# Band gap and formation energy of crystals of space group Cmcm that contain chlorine

The table gives the band gap and formation energy calculated for 13 crystals of space group Cmcm that contain chlorine. The calculations were performed with VASP at the PBEsol level. The values of the mean atomic mass follow from the formula of each crystal and are not computed quantities.

| crystal | band gap (eV) | mean atomic mass (u) | formation energy (eV/atom) |
|---|---|---|---|
| RbClO4 | 5.609 | 31 | -0.76 |
| NaClO4 | 5.601 | 20 | -0.68 |
| NaBCl4 | 5.454 | 29 | -1.28 |
| CsLi2Cl3 | 5.424 | 42 | -1.91 |
| NaH2ClO | 5.094 | 15 | -1.40 |
| KNaCl2 | 3.428 | 33 | -1.75 |
| CsCu2Cl3 | 1.938 | 61 | -1.00 |
| AgH2ClO | 1.606 | 32 | -0.77 |
| AgBiSCl2 | 1.051 | 84 | -0.64 |
| AgCl | 0.334 | 72 | -0.40 |
| NaCoCl3 | 0.000 | 38 | -1.03 |
| CsCuBrCl2 | 0.000 | 69 | -1.12 |
| Cs2InAgBr3Cl3 | 0.000 | 83 | -1.34 |

A mean band gap of 0.748 eV is obtained for the 4 crystals that contain silver, and one of 3.616 eV for the remaining crystals. A tendency for the band gap to be smaller in crystals whose mean atomic mass is higher can be seen in the table. Contrary to this tendency, RbClO4 has a higher mean atomic mass than NaH2ClO (31 u against 15 u), while its band gap is larger (5.609 eV against 5.094 eV).